Calculated mean nearest-neighbour distance, surface energy and electron affinity (method PBEsol, code Quantum ESPRESSO 7.5) are tabulated for 14 films with (100) faces.

| crystal | crystal structure | film | mean nearest-neighbour distance (Å) | surface energy (J/m²) | electron affinity (eV) |
|---|---|---|---|---|---|
| Al2In3P5(100) | I-4m2 | 4.0 Å | 2.39 | 0.65 | 3.85 |
| NaCuSe(100) | P4/nmm | 8.1 Å | 2.53 | 0.43 | 3.17 |
| ZnCd2SeS2(100) | I-4m2 | 6.1 Å | 2.42 | 0.44 | 4.08 |
| Pb2TeSe(100) | C2/m | 21.7 Å | 3.02 | 0.40 | 3.66 |
| Zn6Te5Se(100) | C2 | 19.1 Å | 2.54 | 0.33 | 3.75 |
| Sc2GeTe2Se2(100) | Imm2 | 11.2 Å | 2.62 | 0.25 | 4.23 |
| CsNa3O2(100) | C2/m | 20.1 Å | 2.37 | 0.24 | 1.49 |
| TiSiO4(100) | Pmn2_1 | 4.2 Å | 1.71 | 2.06 | 6.04 |
| Pb4TeSeS2(100) | C2/m | 21.1 Å | 2.88 | 0.50 | 4.62 |
| BaZrS3(100) | Pnma | 3.5 Å | 2.56 | 0.91 | 4.14 |
| HfTiO4(100) | P-42_1m | 7.1 Å | 1.91 | 1.12 | 4.95 |
| GeSnO4(100) | P-42_1m | 9.2 Å | 1.90 | 1.09 | 6.31 |
| Sc2O3(100) | C2/m | 4.3 Å | 2.02 | 1.30 | 2.17 |
| Sr2ZrTiO6(100) | I4/m | 8.4 Å | 2.04 | 1.13 | 3.13 |

Crystals with a larger mean nearest-neighbour distance tend to have a lower surface energy. Compare Pb4TeSeS2(100) and CsNa3O2(100): mean nearest-neighbour distance 2.88 Å and 2.37 Å, surface energy 0.50 J/m² and 0.24 J/m². Despite the larger mean nearest-neighbour distance, Pb4TeSeS2(100) has the higher surface energy. Crystals that contain titanium, 3 in total, average 1.44 J/m² in surface energy. The remaining crystals average 0.59 J/m². In the table, CsNa3O2(100) has the lowest surface energy, 0.24 J/m², and TiSiO4(100) the highest, 2.06 J/m².